The band gaps of 6 crystals of space group Fmm2 that contain oxygen are shown below. They were computed with GPAW at the PBE level. The mean atomic mass is not a calculated result. It follows from the chemical formula.

| crystal | band gap (eV) | mean atomic mass (u) |
|---|---|---|
| Si3CO8 | 5.26 | 18.7 |
| Si3GeO8 | 4.39 | 23.7 |
| ZrSi3O8 | 4.83 | 25.3 |
| Si3SnO8 | 3.35 | 27.6 |
| HfSi3O8 | 4.77 | 32.6 |
| ZrSn3O8 | 2.58 | 47.9 |

The table shows a tendency. The larger the band gap, the lower the mean atomic mass, in most cases. ZrSi3O8 goes against this tendency when set beside Si3GeO8. Its band gap is larger (4.83 eV against 4.39 eV). Its mean atomic mass is higher (25.3 u against 23.7 u). Of the crystals in the table, Si3CO8 has the largest band gap, at 5.26 eV. ZrSn3O8 has the smallest, at 2.58 eV.